In this experiment 13 crystals that contain indium were calculated with LDA in CP2K, and their band gap, volume per atom and density are set out below. The column of mean atomic mass derives from the formula alone, not from the calculations.

```
crystal,band gap (eV),volume per atom (Å³),density (g/cm³),mean atomic mass (u)
Ga5InN6 (P3m1),0.873,11.862,6.39,45.62
Ga3In2As2N3 (R3m),0.000,16.308,6.42,63.07
AlGa2InP4 (P-42m),1.354,20.997,4.00,50.64
InSb (Pmmn),0.000,26.488,7.42,118.29
InSbTe3 (P2/m),0.000,30.356,6.78,123.88
InCuAg (P3m1),0.000,16.637,9.52,95.41
In4AsN3 (P-43m),0.000,17.893,6.68,72.03
MgIn2S4 (spinel),1.696,21.954,4.13,54.60
Sc2AlIn2N5 (Imm2),1.389,11.011,6.28,41.66
GaInTeSe (P-6m2),0.241,28.906,5.62,97.78
Sc2AlInN4 (P-4m2),1.818,13.198,4.53,35.97
In3SbAs2 (P3m1),0.000,29.632,5.75,102.68
AlGaIn2As2P2 (Fmm2),0.668,23.485,4.76,67.27
```

Dividing the table by whether the crystals contain aluminium gives a mean band gap of 1.307 eV for the 4 that do and 0.312 eV for those that do not. On the whole, the mean atomic mass is lower where the band gap is larger. GaInTeSe and Ga3In2As2N3 do not fit the pattern. With 0.241 eV, GaInTeSe has a larger band gap than Ga3In2As2N3 with 0.000 eV, yet the mean atomic mass of GaInTeSe (97.78 u) is higher than that of Ga3In2As2N3 (63.07 u). A further exception is MgIn2S4: its band gap of 1.696 eV is larger than the 0.873 eV of Ga5InN6, yet its mean atomic mass of 54.60 u is higher than the 45.62 u of Ga5InN6.